For 17 films that contain nickel, the table shows the mean nearest-neighbour distance, density of states near the Fermi level and maximum atomic spin moment. These were obtained from LDA calculations in VASP.

```
crystal,crystal structure,film,mean nearest-neighbour distance (Å),DOS within 0.2 eV of the Fermi level (states/eV per atom),max. spin moment of an atom (μB)
Li3AlCoNiO6(010),–,"8 Å, Ni at the surface",1.88,0.3,0.7
Fe3NiB2(110),Fmm2,5.3 Å,2.02,0.9,2.3
Cd3NiO4(110),–,"14 Å, Ni at the surface",2.04,0.3,0.4
MnNiP(010),Pnma,6.9 Å,2.20,0.9,2.2
Fe2CoNi(110),P4/mmm,6.0 Å,2.35,1.0,2.7
FeCoNi(010),Imm2,3.5 Å,2.36,1.6,2.6
Fe2Ni3(100),C2/m,10.6 Å,2.38,1.1,2.8
Ni2Pt(100),I4/mmm,5.3 Å,2.38,2.0,0.8
Fe2CoNi2Rh(100),–,"12 Å, Rh at the surface",2.40,1.5,1.7
Ni5Pd2(100),C2/m,8.3 Å,2.40,1.8,0.7
NiPd(0001),–,"8 Å, Pd at the surface",2.41,1.4,0.7
FeNi3(111),Cu3Au type,6.0 Å,2.41,1.1,2.8
NiCu(0001),–,"8 Å, Cu at the surface",2.42,1.2,0.3
Ni5Ru2(111),–,"14 Å, Ru at the surface",2.42,1.6,0.5
MnZn2Ni(110),P4/mmm,7.4 Å,2.43,0.7,2.9
NiPt(10-10),R-3m,4.6 Å,2.44,1.9,0.8
MnNi2Sb(110),Heusler,8.3 Å,2.46,0.6,3.6
```

Knowing the maximum atomic spin moment of a crystal here says little about its density of states near the Fermi level. The mean maximum atomic spin moment is 2.9 μB for the 3 crystals that contain manganese. It is 1.4 μB for the remaining crystals.